Energies of the first bright exciton of crystals of space group I-42d

For 7 crystals of space group I-42d, the table gives energies of the first bright exciton as calculated with HSE06+BSE in VASP 6.6.1. The crystal structures come from an earlier relaxation with HSE06. The mean atomic mass needs no calculation beyond the formula.

\begin{tabular}{lrr}
\hline
crystal & mean atomic mass (u) & first bright exciton (eV) \\
\hline
SnO2 & 50.2 & 3.04 \\
GeS2 & 45.6 & 3.33 \\
SiS2 & 30.7 & 4.08 \\
ZnCN2 & 26.4 & 4.48 \\
MgCN2 & 16.1 & 4.48 \\
GeO2 & 34.9 & 4.68 \\
CO2 & 14.7 & 9.23 \\
\hline
\end{tabular}

As a rule, where the mean atomic mass is higher, the energy of the first bright exciton is lower. One exception is GeO2. Its mean atomic mass is higher than that of ZnCN2, 34.9 u against 26.4 u, but its energy of the first bright exciton is higher, 4.68 eV against 4.48 eV. The 3 crystals that contain carbon have a mean energy of the first bright exciton of 6.06 eV, the others one of 3.78 eV.